# Computed volume per atom and minimum direct gap for a set of crystals of three elements

This table gives volume per atom and minimum direct gap for 11 crystals of three elements. The values are not measured. They were calculated with r2SCAN, using the unnamed code. The column with the mean atomic mass was not calculated. It is obtained from the formula of each crystal.

| crystal | volume per atom (Å³) | mean atomic mass (u) | minimum direct gap (eV) |
|---|---|---|---|
| Al3As2P (P3m1) | 22.1 | 43.6 | 2.75 |
| Ba3Y2O6 (I4/mmm) | 18.7 | 62.3 | 3.00 |
| TaNbSe5 (P1) | 26.9 | 95.5 | 0.41 |
| BeGeN2 (I-42d) | 9.2 | 27.4 | 3.85 |
| Al2GaP3 (P3m1) | 20.5 | 36.1 | 2.53 |
| Cd2HgS3 (Imm2) | 25.6 | 86.9 | 0.91 |
| Al3SbAs2 (Pm) | 24.9 | 58.8 | 1.26 |
| MgHfSe3 (R-3) | 24.0 | 87.9 | 2.12 |
| LiAlTe2 (P3m1) | 26.6 | 72.3 | 1.56 |
| LiInSe2 (I-42d) | 26.3 | 69.9 | 2.12 |
| HfSiO4 (P6_3mc) | 22.9 | 45.1 | 5.36 |

Among these crystals, the minimum direct gap ranges from 0.41 eV for TaNbSe5 to 5.36 eV for HfSiO4. In general, the minimum direct gap is smaller where the volume per atom is larger, although there are exceptions. LiAlTe2 and Cd2HgS3 do not follow this tendency. LiAlTe2 has the larger volume per atom (26.6 Å³ against 25.6 Å³), but its minimum direct gap is larger (1.56 eV against 0.91 eV). The tendency also fails for LiInSe2 and Al3SbAs2. LiInSe2 has the larger volume per atom of the two (26.3 Å³ and 24.9 Å³), yet the minimum direct gap of LiInSe2, 2.12 eV, is larger than the 1.26 eV of Al3SbAs2.